**Results for titanium vacancies in crystals that contain silicon: maximum shift of a host atom and density of states near the Fermi level**

The table below collects the maximum shift of a host atom and density of states near the Fermi level of 10 titanium vacancies in crystals that contain silicon, all of which were calculated with PBEsol in GPAW.

\begin{tabular}{lrrrr}
\hline
crystal & crystal structure & defect & max. shift of a host atom (Å) & DOS within 0.4 eV of the Fermi level (states/eV per atom) \\
\hline
Ti4Si7Ge & C2 & Ti vacancy (site 3 of 3), cell of 23 atoms & 0.2 & 0.45 \\
TiPd2MoSi4 & P4/mmm & Ti vacancy, cell of 31 atoms & 0.1 & 0.46 \\
Ti3NbSi2C2 & Pmm2 & Ti vacancy (site 1 of 3), cell of 31 atoms & 0.2 & 0.65 \\
TiSi2 & Fddd & Ti vacancy, cell of 35 atoms & 0.1 & 0.41 \\
TiWSi4 & F222 & Ti vacancy, cell of 35 atoms & 0.2 & 0.32 \\
HfTiSi2 & Pmc2\_1 & Ti vacancy, cell of 31 atoms & 0.1 & 0.42 \\
TiSiGe & Fdd2 & Ti vacancy, cell of 35 atoms & 0.1 & 0.43 \\
Ti4Si3Ge & P2/m & Ti vacancy (site 2 of 2), cell of 31 atoms & 0.1 & 0.63 \\
HfTi3Si8 & Amm2 & Ti vacancy (site 2 of 2), cell of 35 atoms & 0.2 & 0.27 \\
TiCoNiSi6 & P3m1 & Ti vacancy, cell of 35 atoms & 0.1 & 0.31 \\
\hline
\end{tabular}

The highest density of states near the Fermi level in the table is found for the Ti vacancy in Ti3NbSi2C2, namely 0.65 states/eV per atom, and the lowest for the Ti vacancy in HfTi3Si8, namely 0.27 states/eV per atom. For the crystals considered here, knowing the maximum shift of a host atom says little about the density of states near the Fermi level, as no consistent relation between them can be seen.